For 10 hafnium-doped crystals, the maximum gap near the Fermi level and distance to the site's neighbours were calculated with r2SCAN, using VASP. The results are gathered in the table below.

```
crystal	crystal structure	defect	max. gap near the Fermi level (eV)	mean distance to neighbours (Å)
ZrO2	P4_2/nmc	Hf-doped, cell of 24 atoms	4.620	2.0509
ZrGeO4	I4_1/a	Hf-doped, cell of 24 atoms	4.600	2.1892
ScTaO4	P2/c	Hf-doped, cell of 24 atoms	4.427	2.0784
SrTiO3	cubic perovskite	Hf-doped, cell of 35 atoms	2.431	2.0373
ZrGe3O8	Immm	Hf-doped, cell of 24 atoms	2.417	2.0470
YAsO4	I4_1/a	Hf-doped, cell of 24 atoms	1.926	2.2290
Li2NbBiO6	R3	Hf-doped, cell of 40 atoms	1.904	2.0875
ZrSeS2	–	Hf-doped, sheet, cell of 32 atoms	1.289	2.6990
ThPtSn	half-Heusler	Hf-doped, cell of 24 atoms	0.783	2.7455
InAs	zinc blende	Hf-doped, cell of 54 atoms	0.228	2.5966
```

Among the crystals in the table, Hf-doped ThPtSn has the largest distance to the site's neighbours (2.7455 Å), and Hf-doped SrTiO3 has the smallest distance to the site's neighbours (2.0373 Å). The distance to the site's neighbours and the maximum gap near the Fermi level tend to move in opposite directions: where the distance to the site's neighbours is larger, the maximum gap near the Fermi level is mostly smaller. Hf-doped ZrGeO4 and Hf-doped ZrGe3O8 are one example that goes against this tendency. Hf-doped ZrGeO4 has the larger distance to the site's neighbours (2.1892 Å against 2.0470 Å), but its maximum gap near the Fermi level is larger: 4.600 eV against 2.417 eV. The 7 crystals that contain oxygen have a mean distance to the site's neighbours of 2.1028 Å, while the others average 2.6804 Å. A similar distance to the site's neighbours does not mean a similar maximum gap near the Fermi level. Hf-doped ZrO2 (2.0509 Å) and Hf-doped ZrGe3O8 (2.0470 Å) show this, with maximum gaps near the Fermi level of 4.620 eV and 2.417 eV.